**Calculated density, effective electron mass and mean nearest-neighbour distance for crystals of two elements**

The table below gives the density, effective electron mass and mean nearest-neighbour distance of 8 crystals of two elements, calculated with PBE+D3 in CP2K. The mean atomic mass comes from the formula of each crystal rather than from the calculations.

| crystal | density (g/cm³) | electron mass (mₑ) | mean nearest-neighbour distance (Å) | mean atomic mass (u) |
|---|---|---|---|---|
| NaS (P6_3/mmc) | 2.08 | 0.49 | 2.53 | 27.52 |
| AlP (zinc blende) | 2.34 | 0.32 | 2.37 | 28.98 |
| NaF (rock salt) | 2.75 | 0.56 | 2.33 | 20.99 |
| CO2 (Fddd) | 2.95 | 0.60 | 1.38 | 14.67 |
| SnO2 (Fddd) | 3.58 | 0.37 | 1.94 | 50.24 |
| Sb2S3 (Pnma) | 4.55 | 0.46 | 2.57 | 67.94 |
| SrO (rock salt) | 4.99 | 0.51 | 2.58 | 51.81 |
| SnSe2 (CdI2 type) | 5.69 | 0.28 | 2.76 | 92.22 |

Of all entries, SnSe2 shows the smallest effective electron mass, 0.28 mₑ, while CO2 shows the largest, 0.60 mₑ. As a rule, the mean atomic mass is lower where the effective electron mass is larger, though the trend is not strict. The trend does not hold for Sb2S3 and AlP. Although Sb2S3 has a larger effective electron mass (0.46 mₑ versus 0.32 mₑ), its mean atomic mass is higher, at 67.94 u compared with 28.98 u.